## Crystals of space group R3m and their minimum direct gaps

The minimum direct gaps given here for 9 crystals of space group R3m are calculated values, obtained with HSE06@PBE in GPAW. Prior to these calculations, the structures were relaxed with PBE+D3(BJ). The mean atomic mass listed in the table is obtained from the formula alone.

\begin{tabular}{lrr}
\hline
crystal & mean atomic mass (u) & minimum direct gap (eV) \\
\hline
AlBPN & 20.69 & 2.583 \\
LiAlNCl & 20.84 & 5.737 \\
GeSiC2 & 31.18 & 2.151 \\
Ga2PBr & 62.58 & 1.962 \\
Mg2SbI & 74.32 & 0.987 \\
In2PI & 96.88 & 1.527 \\
SnPbP2 & 96.96 & 1.224 \\
YBiSe2S & 97.58 & 1.684 \\
Sb2Te2Se & 115.54 & 0.243 \\
\hline
\end{tabular}

Crystals with a higher mean atomic mass tend to have a smaller minimum direct gap. One departure is seen for YBiSe2S, whose mean atomic mass of 97.58 u is higher than the 74.32 u of Mg2SbI, while its minimum direct gap of 1.684 eV is larger than the 0.987 eV of Mg2SbI. Among the crystals listed, LiAlNCl has the largest minimum direct gap, at 5.737 eV, and Sb2Te2Se the smallest, at 0.243 eV.